## Crystals that contain tantalum: density of states near the Fermi level and volume per atom

Below are density of states near the Fermi level and volume per atom for 10 crystals that contain tantalum, as obtained from calculations with PBEsol in VASP. The mean atomic mass is not a calculated result. It follows from the chemical formula. These calculations do not show whether all of these crystals can be made. Some of them exist only on paper.

```
crystal            DOS within 0.2 eV of the Fermi level (states/eV per atom)  mean atomic mass (u)  volume per atom (Å³)
Ta3W2Si2C3 (R3m)                                                       0.630                100.27                 12.85
TaWMoN3 (P-6)                                                          0.579                 83.79                 10.88
TaNb (Cmmm)                                                            1.382                136.93                 17.73
SrTaP2Br (Ima2)                                                        0.233                 82.08                 24.25
Hf2TaC3 (I4/mmm)                                                       0.220                 95.66                 11.74
TiTaAl4 (Amm2)                                                         0.418                 56.12                 15.67
TaVC2 (I4_1/amd)                                                       0.494                 63.98                  9.99
Zr2Ta3NbN3 (Cm)                                                        0.316                 95.58                 13.83
Ta2NbMo3 (P4/mmm)                                                      0.602                123.78                 16.32
TaNbV2Si4 (Pmm2)                                                       0.417                 61.01                 14.27
```

Of all entries, SrTaP2Br shows the largest volume per atom (24.25 Å³) and TaVC2 the smallest (9.99 Å³). In this table, mean atomic mass and volume per atom appear unrelated.